We calculated the defect formation energy and outward shift of the neighbours of 11 point defects in crystals that contain silicon with PBEsol, using VASP. The results are collected in the table.

```
crystal    crystal structure                                                                                     defect  defect formation energy (eV)  mean outward shift of neighbours (Å)
Si4SnC5                 P3m1                                          Sn-on-Si antisite (site 4 of 4), cell of 30 atoms                          2.22                                  0.20
PtSi                    Pnma                                                        Si-on-Pt antisite, cell of 32 atoms                          4.49                                  0.01
SiGeSn2O8               P2/m                                                        Si-on-Ge antisite, cell of 48 atoms                         -2.63                                 -0.08
Pt2Si                  P-62m                                                 Si vacancy (9-fold site), cell of 26 atoms                          0.95                                 -0.05
CoIrSi4               P4/mmm                                                        Si-on-Co antisite, cell of 24 atoms                          2.48                                  0.17
Si2GeSn                 Pmm2                                                        Si-on-Ge antisite, cell of 32 atoms                          0.09                                 -0.04
Si                      Cmcm        Si vacancy (site 2 of 2), +1% biaxial strain in the (11-20) plane, cell of 31 atoms                          3.00                                  0.42
Si2GeN4                 Imma                                          Ge-on-Si antisite (4-fold site), cell of 28 atoms                          2.00                                  0.07
WSiC2                   P3m1  C-on-W antisite (site 2 of 2), −0.5% biaxial strain in the (0001) plane, cell of 32 atoms                          1.98                                 -0.43
Co3NiSi4                  R3                                 Si vacancy (next to 6 Co, 1 Ni and 6 Si), cell of 31 atoms                          1.78                                 -0.02
TaNiSi          half-Heusler                                                        Si-on-Ni antisite, cell of 24 atoms                          2.35                                  0.01
```

In most cases, the crystals with a larger outward shift of the neighbours are also those with a higher defect formation energy. The tendency does not hold for the Sn-on-Si antisite in Si4SnC5 and the Si-on-Pt antisite in PtSi. With 0.20 Å against 0.01 Å, the Sn-on-Si antisite in Si4SnC5 has the larger outward shift of the neighbours, but with 2.22 eV against 4.49 eV, its defect formation energy is lower. The largest outward shift of the neighbours in the table belongs to the Si vacancy in Si, at 0.42 Å. The smallest belongs to the C-on-W antisite in WSiC2, at -0.43 Å. Defect energies are given for neutral defects, where atoms are taken from or given to the pure elements.